Band gap, density of states near the Fermi level and lattice parameter a of crystals of space group P3m1 that contain sulfur

Below are band gap, density of states near the Fermi level and lattice parameter a of 12 crystals of space group P3m1 that contain sulfur. None of the values is measured. They were computed in VASP with PBEsol. The formula determines the mean atomic mass. No calculation was involved.

```
crystal    band gap (eV)  DOS within 0.2 eV of the Fermi level (states/eV per atom)  a (Å)  mean atomic mass (u)
AuBiS2               0.0                                                       0.26  4.175                117.52
MgCd2CuS4            0.0                                                       0.40  3.979                 55.11
HgBiS2               0.0                                                       0.54  3.972                118.42
Sn2SeS               0.0                                                       0.13  3.958                 87.11
GaCuSeS              0.0                                                       0.25  3.852                 61.08
CuBiS2               0.0                                                       0.54  3.819                 84.16
Cu4TeSeS2            0.0                                                       0.69  3.659                 65.61
Mn2NiSe2S            0.0                                                       0.45  3.578                 59.76
GaAuSO               0.0                                                       0.48  3.350                 78.69
HfSnSO               0.0                                                       0.69  3.272                 86.31
TiSnS                0.0                                                       0.56  3.254                 66.21
MnWSeS               0.0                                                       0.74  3.218                 87.45
```

- The largest lattice parameter a belongs to AuBiS2, at 4.175 Å. The smallest belongs to MnWSeS, at 3.218 Å.
- Sorting by density of states near the Fermi level roughly reverses the order by lattice parameter a. The crystals with a higher density of states near the Fermi level mostly show a smaller lattice parameter a.
- Compare HgBiS2 with Mn2NiSe2S. The density of states near the Fermi level of HgBiS2 is higher, at 0.54 states/eV per atom against 0.45 states/eV per atom. The lattice parameter a of HgBiS2 is larger, at 3.972 Å against 3.578 Å. This breaks the trend.
- Split the table by whether the crystals contain bismuth. The 3 that do average 3.989 Å in lattice parameter a. The rest average 3.569 Å.